Calculated band gap, mean nearest-neighbour distance and density for 11 crystals of space group P-3m1 that contain oxygen are given in the table. The calculations used PBEsol as implemented in VASP. For clarity, the mean atomic mass is derived from the formula and is not a calculated result.

| crystal | band gap (eV) | mean atomic mass (u) | mean nearest-neighbour distance (Å) | density (g/cm³) |
|---|---|---|---|---|
| P2O3 | 0.000 | 22.0 | 1.630 | 2.2 |
| CrW2O9 | 0.000 | 47.0 | 1.843 | 6.0 |
| CsAlMo2O8 | 3.946 | 40.0 | 1.894 | 3.7 |
| Li2W3O9 | 0.000 | 50.7 | 1.956 | 6.9 |
| ScGaIn2O6 | 1.733 | 44.0 | 2.035 | 6.0 |
| ZnAu2SnO4 | 0.000 | 80.3 | 2.052 | 9.6 |
| InAu2BiO4 | 0.239 | 97.7 | 2.083 | 10.0 |
| LaSc2BiO6 | 1.404 | 53.4 | 2.122 | 6.1 |
| BaSr2Nb3O9 | 0.000 | 49.0 | 2.179 | 6.2 |
| Ba3Hf2SnO9 | 4.277 | 68.8 | 2.242 | 8.0 |
| Ag8OF3 | 0.000 | 78.0 | 2.370 | 9.1 |

- At the upper end of the mean nearest-neighbour distance values is Ag8OF3 with 2.370 Å. At the lower end is P2O3 with 1.630 Å.
- As a rule, though not without exceptions, a higher mean atomic mass goes together with a larger mean nearest-neighbour distance in this table.
- Compare ZnAu2SnO4 with BaSr2Nb3O9. The mean atomic mass is 80.3 u for ZnAu2SnO4 and 49.0 u for BaSr2Nb3O9, so it is higher for ZnAu2SnO4, yet the mean nearest-neighbour distance of ZnAu2SnO4, 2.052 Å, is smaller than the 2.179 Å of BaSr2Nb3O9.

Whether each of these crystals can be synthesised is not something these calculations reveal, and some of them exist only on paper.